The following table covers 10 films that contain scandium. The surface energy, ionisation energy and minimum direct gap given there were calculated in Quantum ESPRESSO 7.5 with PBEsol.

| crystal | crystal structure | film | surface energy (J/m²) | ionisation energy (eV) | minimum direct gap (eV) |
|---|---|---|---|---|---|
| YScIn2N4(010) | C2/m | 6.7 Å | 2.00 | 4.084 | 0.305 |
| ScPdSb(110) | half-Heusler | 4.4 Å | 1.31 | 4.041 | 0.486 |
| ScAl2InN4(110) | Imma | 6.5 Å | 1.10 | 4.336 | 1.281 |
| CsScF4(100) | I-4m2 | 16.2 Å | -0.07 | 7.959 | 5.785 |
| ScInN2(11-20) | P3m1 | 7.1 Å | 1.54 | 4.663 | 1.500 |
| Sc4InN5(010) | Immm | 4.5 Å | 1.18 | 3.901 | 1.009 |
| ScGaO3(001) | Pnma | 10.0 Å | 1.59 | 6.452 | 2.909 |
| YScAlN3(11-20) | P3m1 | 6.4 Å | 2.04 | 3.413 | 1.461 |
| Sc2AlN3(010) | C2/c | 9.3 Å | 2.69 | 4.069 | 1.168 |
| Sc2TaNbO8(001) | Immm | 10.3 Å | 0.56 | 7.064 | 2.049 |

The minimum direct gap ranges from 0.305 eV for YScIn2N4(010) to 5.785 eV for CsScF4(100). There is a general tendency for the ionisation energy to be higher where the minimum direct gap is larger. This does not hold for YScAlN3(11-20) and YScIn2N4(010). The minimum direct gap of YScAlN3(11-20) is larger, at 1.461 eV against 0.305 eV, but its ionisation energy is lower, at 3.413 eV against 4.084 eV. Averaged over the 6 crystals that contain nitrogen, the minimum direct gap is 1.121 eV. For the remaining crystals it is 2.807 eV.